The following table contains Young's modulus, elastic constant C12 and minimum direct gap for 16 crystals of three elements. The values were calculated with the unnamed plane-wave code at the PBEsol level.

```
crystal                    Young's modulus (GPa)  C12 (GPa)  minimum direct gap (eV)
NaMgAs (P4/nmm)                             52.4       6.27                     1.00
LuAuO2 (P6_3/mmc)                           87.2      68.30                     2.47
Zn5Cd2Te7 (R3m)                             52.5      34.55                     0.83
MgZn2O3 (P6_3mc)                           114.8     115.96                     1.31
MgCdSe2 (P3m1)                              39.7      42.47                     1.30
TiSiO4 (I-4m2)                             247.8     128.24                     2.43
TiNiGe (half-Heusler)                      230.0     108.51                     1.39
NbGaCl6 (R-3)                               16.3       3.76                     0.98
AlGaO3 (R3c)                               312.8     168.19                     3.99
ScGaO3 (R-3)                               216.8     174.48                     4.40
LiCuS (half-Heusler)                       113.9      52.11                     0.95
ZrZnO3 (R-3)                               108.1     170.22                     3.97
Mg2TiO4 (spinel)                           210.8     114.01                     4.55
KAgTe (P4/nmm)                              31.1       8.19                     0.73
HfSnO3 (cubic perovskite)                  218.9      90.62                     1.69
HfNiGe (half-Heusler)                      226.5     100.62                     1.22
```

Where the elastic constant C12 is higher, the minimum direct gap is, as a rule, larger too. Against this trend, the minimum direct gap of MgZn2O3 (1.31 eV) is smaller than that of LuAuO2 (2.47 eV), even though the elastic constant C12 of MgZn2O3 (115.96 GPa) is higher than that of LuAuO2 (68.30 GPa). Of all entries, the minimum direct gap is largest for Mg2TiO4 (4.55 eV) and smallest for KAgTe (0.73 eV).